Calculations with SevenNet-l3i5 in SevenNet provided the density and mean nearest-neighbour distance of 10 crystals of space group P4/mmm, which are presented in the following table. The mean atomic mass requires no calculation of the kind reported here, since it is fixed by the chemical formula. Calculations of this type leave open whether all of these crystals can be made. Several of them exist only on paper.

| crystal | mean atomic mass (u) | density (g/cm³) | mean nearest-neighbour distance (Å) |
|---|---|---|---|
| AuPt | 196.0 | 19.444 | 2.85 |
| La2In8Ir | 126.2 | 8.177 | 3.08 |
| AlPt | 111.0 | 12.505 | 2.70 |
| SnPbSO2 | 78.0 | 7.441 | 2.33 |
| YNbPb2O6 | 69.2 | 7.516 | 2.22 |
| RbLaTa2O7 | 63.5 | 6.655 | 2.13 |
| NbV3 | 61.4 | 6.896 | 2.68 |
| K2BiSbO6 | 50.5 | 5.814 | 2.22 |
| LiNb4O5F | 43.4 | 5.426 | 2.17 |
| Sr2Co2O5 | 41.5 | 5.315 | 2.04 |

In the majority of cases, the crystals of higher density are also those of larger mean nearest-neighbour distance. One departure from the trend concerns YNbPb2O6 and NbV3. With 7.516 g/cm³ against 6.896 g/cm³, YNbPb2O6 has the higher density, but its mean nearest-neighbour distance (2.22 Å) is smaller than that of NbV3 (2.68 Å). With a mean nearest-neighbour distance of 3.08 Å, La2In8Ir stands at the top of the set. Sr2Co2O5 stands at the bottom, with 2.04 Å.